PBEsol calculations in VASP gave the formation energy and volume per atom listed here for 10 crystals of four elements. The mean atomic mass follows directly from the formula.

```
crystal              formation energy (eV/atom)  volume per atom (Å³)  mean atomic mass (u)
Ba2Ag2BiSb (P-3m1)                      −0.7299                  31.1                136.86
ScTaInC (P6_3mc)                        −0.6150                  16.3                 88.18
Ta2Nb2CN3 (P3m1)                        −1.1538                  10.6                 75.22
InCd2PO2 (I4/mmm)                       −0.5147                  17.2                 67.10
Ni3IrSi3Ge (Pm)                         −0.5659                  12.8                 65.65
Al3In3AsP5 (P3m1)                       −0.3394                  23.2                 54.60
Sr2CoWO6 (Fm-3m)                        −2.4063                  12.1                 51.40
Ti3Nb3Al2C4 (P-3m1)                     −0.7667                  12.8                 43.69
ZnAl4CuO8 (F-43m)                       −2.5471                   9.5                 26.06
NaLiCO3 (C2/m)                          −1.7795                  10.8                 14.99
```

In most pairs of crystals, the one with the higher formation energy also has the larger volume per atom. Compare Ta2Nb2CN3 and Sr2CoWO6: the formation energy is −1.1538 eV/atom against −2.4063 eV/atom, so higher for Ta2Nb2CN3, but the volume per atom of Ta2Nb2CN3, 10.6 Å³, is smaller than the 12.1 Å³ of Sr2CoWO6. InCd2PO2 is another exception: its formation energy is higher than that of Ba2Ag2BiSb (−0.5147 eV/atom against −0.7299 eV/atom), yet its volume per atom of 17.2 Å³ is smaller than the 31.1 Å³ of Ba2Ag2BiSb. Of all entries, Ba2Ag2BiSb has the largest volume per atom, at 31.1 Å³, while ZnAl4CuO8 has the smallest, at 9.5 Å³.